### A table of defect formation energy and outward shift of the neighbours for point defects in crystals that contain arsenic

The table below lists the defect formation energy and outward shift of the neighbours of 17 point defects in crystals that contain arsenic, all calculated with PBE in GPAW 26.7.0.

```
crystal      crystal structure                                                       defect  defect formation energy (eV)  mean outward shift of neighbours (Å)
Al3As2P                     Cm                   Al vacancy (site 4 of 6), cell of 35 atoms                           4.3                                -0.104
Al2AsP                     R3m             Al-on-P antisite (site 2 of 2), cell of 32 atoms                           4.0                                 0.143
B6As                      R-3m                           B-on-As antisite, cell of 28 atoms                           3.9                                -0.125
AlAs               zinc blende                                 As vacancy, cell of 31 atoms                           3.2                                -0.230
Al3InAs4                  Amm2                                 In vacancy, cell of 31 atoms                           3.2                                -0.251
Ga5In2As7                   Cm                   As vacancy (site 7 of 7), cell of 27 atoms                           3.0                                -0.019
AlGa2As3                    Pm                   As vacancy (site 5 of 6), cell of 23 atoms                           2.9                                -0.125
CaIn2As2              P6_3/mmc                          In-on-Ca antisite, cell of 30 atoms                           2.7                                -0.035
In2AsP                     R3m                   As vacancy (site 1 of 2), cell of 31 atoms                           2.3                                -0.176
ZrCuSiAs                P4/nmm                                 As vacancy, cell of 31 atoms                           2.1                                -0.052
GaInSbAs                   R3m                                 Ga vacancy, cell of 27 atoms                           2.0                                -0.174
GaBAs2                     R3m            Ga-on-As antisite (next to 1 B), cell of 28 atoms                           1.5                                 0.180
Ga3Sb2As                  P3m1  As-on-Ga antisite (next to 3 As and 1 Sb), cell of 24 atoms                           1.4                                 0.080
CaZn2BiAs                 P3m1                   Zn vacancy (4-fold site), cell of 29 atoms                           0.3                                -0.241
In8As7P                     R3             P-on-As antisite (site 2 of 3), cell of 32 atoms                           0.0                                -0.068
Ga3InSb2As2               Amm2           As-on-Sb antisite (next to 4 Ga), cell of 32 atoms                          -0.2                                -0.121
Ga4SbAs3                 P-43m                          As-on-Sb antisite, cell of 32 atoms                          -0.5                                -0.121
```

No clear link between outward shift of the neighbours and defect formation energy emerges from these rows. The In vacancy in Al3InAs4 has the smallest outward shift of the neighbours in the set, -0.251 Å, while that of the Ga-on-As antisite in GaBAs2 is the largest, at 0.180 Å. The defect energies are for neutral defects, with atoms exchanged with the pure elements.